## Calculated density of states near the Fermi level, maximum atomic spin moment and work function for films with (001) faces

This table covers 8 films with (001) faces. Their density of states near the Fermi level, maximum atomic spin moment and work function come from vdW-DF-cx calculations run in SIESTA 5.4.2. All calculations use structures previously relaxed with PBEsol.

```
crystal,crystal structure,film,DOS within 0.2 eV of the Fermi level (states/eV per atom),max. spin moment of an atom (μB),work function (eV)
FeCo2(001),Cmcm,4.1 Å,1.168,2.714,4.790
NiPd3(001),C2/c,4.4 Å,1.693,0.998,5.269
Ni5Pd(001),P2/m,18.3 Å,1.722,0.741,5.051
Ni2Pt(001),P2/m,18.8 Å,1.642,0.799,5.368
Co(001),fcc,5.2 Å,1.572,1.835,4.563
Nb4CrN5(001),I4/mmm,11.0 Å,0.490,2.613,3.260
VO2(001),P4_2/mnm,5.6 Å,0.472,1.077,4.712
AlCo3(001),–,"8 Å, Al at the surface",1.210,1.478,4.590
```

As the density of states near the Fermi level increases, the maximum atomic spin moment mostly decreases. Compare FeCo2(001) with VO2(001): the density of states near the Fermi level is 1.168 states/eV per atom against 0.472 states/eV per atom, while the maximum atomic spin moment is 2.714 μB against 1.077 μB, so FeCo2(001) has the larger maximum atomic spin moment despite the higher density of states near the Fermi level. For the rest of the table the mean maximum atomic spin moment is 1.943 μB, compared with 0.846 μB for the 3 crystals that contain nickel.